# Computed defect formation energy, outward shift of the neighbours and density of states near the Fermi level of tungsten vacancies

This table holds calculated defect formation energy, outward shift of the neighbours and density of states near the Fermi level for 8 tungsten vacancies. The calculations used PBE and were run in the unnamed plane-wave code.

```
crystal    crystal structure                                                               defect  defect formation energy (eV)  mean outward shift of neighbours (Å)  DOS within 0.4 eV of the Fermi level (states/eV per atom)
TaW2Mo2N5               P3m1                            W vacancy (site 1 of 2), cell of 39 atoms                          -1.7                                 0.037                                                       0.40
TiW2B6                  R-3m                                          W vacancy, cell of 35 atoms                          -0.6                                -0.058                                                       0.35
RuWN2                   P3m1                            W vacancy (site 1 of 2), cell of 31 atoms                          -0.5                                 0.005                                                       0.56
W2Si3Ge                 Amm2                  W vacancy (next to 2 Ge and 8 Si), cell of 35 atoms                           2.5                                -0.055                                                       0.15
IrWO4                 I4_1md                                          W vacancy, cell of 23 atoms                           2.6                                 0.230                                                       0.40
TiW2                    Cmmm                            W vacancy (site 3 of 3), cell of 35 atoms                           3.2                                -0.069                                                       0.98
Nb2W                   P-3m1  W vacancy, +1% biaxial strain in the (0001) plane, cell of 26 atoms                           3.8                                -0.045                                                       1.01
Nb2W3                   Fmmm                            W vacancy (8-fold site), cell of 34 atoms                           3.9                                -0.042                                                       0.66
```

The density of states near the Fermi level and the defect formation energy tend to move together in this set: crystals with a higher density of states near the Fermi level usually have a higher defect formation energy. The W vacancy in TaW2Mo2N5 does not follow this: its density of states near the Fermi level is higher than that of the W vacancy in W2Si3Ge (0.40 states/eV per atom against 0.15 states/eV per atom), yet its defect formation energy is lower (-1.7 eV against 2.5 eV). In this set, the W vacancy in Nb2W has the highest density of states near the Fermi level and the W vacancy in W2Si3Ge the lowest density of states near the Fermi level, with values of 1.01 states/eV per atom and 0.15 states/eV per atom.

I treat the defects as neutral and give their energies for atoms exchanged with the pure elements.